**Single layers: calculated effective hole mass, mean nearest-neighbour distance, energy above the bulk and band gap**

For 7 single layers, the effective hole mass, mean nearest-neighbour distance, energy above the bulk and band gap were calculated with vdW-DF-cx. The program used was SIESTA. The table below shows the results.

```
crystal  hole mass (mₑ)  mean nearest-neighbour distance (Å)  energy above the bulk (J/m²)  band gap (eV)
BN                 0.65                                 1.46                           0.6            4.5
MoO3               1.18                                 1.78                           0.4            1.5
ZrNCl              2.44                                 2.34                           0.3            1.8
YCl3               2.78                                 2.64                           0.2            4.9
CdCl2              1.10                                 2.65                           0.3            4.2
MoTe2              0.72                                 2.74                           0.4            1.1
InTe               2.84                                 2.83                           0.3            1.7
```

As a rule of thumb for this table, the higher the energy above the bulk, the smaller the effective hole mass. Not every pair of crystals follows it. The tendency does not hold for MoO3 and CdCl2. For MoO3, the energy above the bulk is 0.4 J/m² and the effective hole mass is 1.18 mₑ. For CdCl2, they are 0.3 J/m² and 1.10 mₑ. So MoO3 has the higher energy above the bulk but the larger effective hole mass.